**Volume per atom and net spin moment per atom for a set of crystals that contain tungsten**

For 9 crystals that contain tungsten, the volume per atom and net spin moment per atom were calculated with VASP at the PBE level and are given in the table.

```
crystal,structure,volume per atom (Å³),net moment per atom (μB)
MnW,Cmmm,13.9,0.67
CrW2N3,P-6m2,9.9,0.33
VWO5,Pmma,11.3,0.12
HfTi2WO8,Pmmm,11.5,0.09
MnWB8,P2/m,8.0,0.06
TiWSn6,C2/m,22.7,0.06
Co3W2Si,P6_3/mmc,12.1,0.00
Fe6W7B8,P2/m,10.3,0.00
CoRu4W2Mo8,P4_2/mnm,15.0,0.00
```

The values show no clear connection between volume per atom and net spin moment per atom.